Here we look at 10 films that contain silicon. Their ionisation energy, electron affinity and band gap were calculated with LAK, using VASP, and are collected in the table. A relaxation with r2SCAN preceded these calculations and provided the crystal structures.

```json
[
  {"crystal": "SnSiO4(100)", "crystal structure": "P-42_1m", "film": "6.8 Å", "ionisation energy (eV)": 8.066, "electron affinity (eV)": 5.18, "band gap (eV)": 2.9},
  {"crystal": "Si3Sn(11-20)", "crystal structure": "P3m1", "film": "4.0 Å, H-capped", "ionisation energy (eV)": 5.714, "electron affinity (eV)": 2.44, "band gap (eV)": 3.3},
  {"crystal": "BeSiAs2(110)", "crystal structure": "I-42d", "film": "3.8 Å", "ionisation energy (eV)": 5.877, "electron affinity (eV)": 4.24, "band gap (eV)": 1.6},
  {"crystal": "SrGaSiH(11-20)", "crystal structure": "P3m1", "film": "8.3 Å", "ionisation energy (eV)": 4.079, "electron affinity (eV)": 3.30, "band gap (eV)": 0.8},
  {"crystal": "SiO2(100)", "crystal structure": "rutile", "film": "6.3 Å", "ionisation energy (eV)": 9.190, "electron affinity (eV)": 3.59, "band gap (eV)": 5.6},
  {"crystal": "SiGeO4(010)", "crystal structure": "Pc", "film": "21.2 Å", "ionisation energy (eV)": 8.351, "electron affinity (eV)": 4.87, "band gap (eV)": 3.5},
  {"crystal": "Si2Ge3Sn(100)", "crystal structure": "Pmn2_1", "film": "8.1 Å, H-capped", "ionisation energy (eV)": 4.763, "electron affinity (eV)": 3.08, "band gap (eV)": 1.7},
  {"crystal": "Si2GeC(110)", "crystal structure": "I-42d", "film": "3.5 Å", "ionisation energy (eV)": 5.097, "electron affinity (eV)": 4.16, "band gap (eV)": 0.9},
  {"crystal": "MgSiN2(010)", "crystal structure": "Pna2_1", "film": "16.2 Å", "ionisation energy (eV)": 5.712, "electron affinity (eV)": 2.11, "band gap (eV)": 3.6},
  {"crystal": "Si5Ge(100)", "crystal structure": "Imm2", "film": "5.8 Å, H-capped", "ionisation energy (eV)": 5.054, "electron affinity (eV)": 3.01, "band gap (eV)": 2.0}
]
```

In this set, no crystal has a band gap above that of SiO2(100) (5.6 eV), and none has one below that of SrGaSiH(11-20) (0.8 eV). On the whole, a larger band gap goes with a higher ionisation energy in this table. Not every pair follows this. Although MgSiN2(010) has a larger band gap than SnSiO4(100) (3.6 eV against 2.9 eV), its ionisation energy is lower (5.712 eV against 8.066 eV).